# Crystals that contain tin and their minimum direct gap, birefringence, Poisson's ratio and electronic permittivity

Here we collect the minimum direct gap, birefringence, Poisson's ratio and electronic permittivity of 7 crystals that contain tin. The values come from calculations with PBEsol, run in the unnamed code.

| crystal | minimum direct gap (eV) | birefringence, extraordinary less ordinary index | Poisson's ratio | electronic relative permittivity |
|---|---|---|---|---|
| Ba3HfSn2O9 (P-3m1) | 2.90 | −0.0019 | 0.2431 | 4.671 |
| KLaSn2O6 (P4/mmm) | 2.05 | −0.0181 | 0.2643 | 4.671 |
| Zn4SiSnO8 (F-43m) | 1.38 | 0.0000 | 0.3764 | 4.628 |
| BaCaSn2O6 (P4/mmm) | 2.05 | −0.0030 | 0.2641 | 4.556 |
| Hf2SiSnO8 (I-4m2) | 3.48 | 0.1283 | 0.3522 | 4.378 |
| Mg4SiSnO8 (F-43m) | 3.16 | 0.0000 | 0.2827 | 3.449 |
| SnO2 (I-42d) | 2.36 | 0.0000 | 0.3115 | 3.031 |

The Poisson's ratio and the birefringence tend to rise together. A higher Poisson's ratio usually goes with a higher birefringence. An exception is KLaSn2O6. Its Poisson's ratio of 0.2643 is higher than the 0.2431 of Ba3HfSn2O9. Its birefringence of -0.0181 is lower than the -0.0019 of Ba3HfSn2O9. The 3 crystals that contain silicon have a mean Poisson's ratio of 0.3371. The others have a mean of 0.2707.